The table lists effective hole mass and minimum direct gap for 9 crystals that contain oxygen. All values were calculated with optB86b-vdW in VASP 6.6.1. The crystal structures were relaxed beforehand with PBEsol, a different method.

```
crystal    structure  hole mass (mₑ)  minimum direct gap (eV)
ZrGePb2O6       Amm2            0.54                    2.508
ScNbO4         P-4m2            1.28                    2.134
ScInO3          C2/m            2.77                    3.039
Sr2ZrGeO6       Amm2            1.47                    2.801
LiNbO2      P6_3/mmc            0.64                    1.660
BaHfAl2O6      I-42m            0.99                    3.425
Ce2ZrO6        P-3m1            2.15                    1.816
ZrTiPb2O6       Amm2            0.56                    2.234
HfTiPb2O6       Amm2            0.57                    2.272
```

In this table, the effective hole mass does not follow the minimum direct gap in any clear way. The effective hole mass is largest for ScInO3 (2.77 mₑ) and smallest for ZrGePb2O6 (0.54 mₑ). The mean effective hole mass is 0.56 mₑ for the 3 crystals that contain lead. It is 1.55 mₑ for the rest. Some of these crystals exist only on paper. Calculations of this kind cannot tell which ones can be made.